The table lists the volume per atom and formation energy of 11 crystals that contain sodium, which we calculate with MACE-MPA-0 in MACE 0.3.16. The mean atomic mass follows from the formula alone and is not a result of the calculations.

| crystal | structure | volume per atom (Å³) | formation energy (eV/atom) | mean atomic mass (u) |
|---|---|---|---|---|
| Na2CeYSe4 | C2/m | 27.292 | −1.6697 | 73.9 |
| Na6Te5O | P31m | 31.663 | −0.8311 | 66.0 |
| NaLaHf2O6 | Fm-3m | 13.809 | −3.3410 | 61.5 |
| KNaTe2H2 | Pm | 28.714 | −0.4820 | 53.2 |
| Na2HgSiO4 | C222_1 | 15.103 | −1.9431 | 42.3 |
| CsRb6Na5O12 | Pmm2 | 19.858 | −1.0906 | 39.7 |
| RbNaTiO3 | C2/c | 15.516 | −2.5702 | 34.1 |
| NaLiAl2S4 | C222_1 | 22.333 | −1.2244 | 26.5 |
| Na6MgO4 | P6_3mc | 13.804 | −1.5681 | 20.6 |
| Na3LiC2O6 | Cm | 12.411 | −1.8852 | 16.3 |
| NaLiO | P6_3/mmc | 11.018 | −1.5442 | 15.3 |

The mean atomic mass mostly increases along with the volume per atom: a larger volume per atom usually comes with a higher mean atomic mass. Compared with NaLaHf2O6, NaLiAl2S4 has a larger volume per atom (22.333 Å³ against 13.809 Å³) but a lower mean atomic mass (26.5 u against 61.5 u), contrary to the trend. Separating the 8 crystals that contain oxygen from the rest gives mean values of volume per atom of 16.648 Å³ and 26.113 Å³, respectively.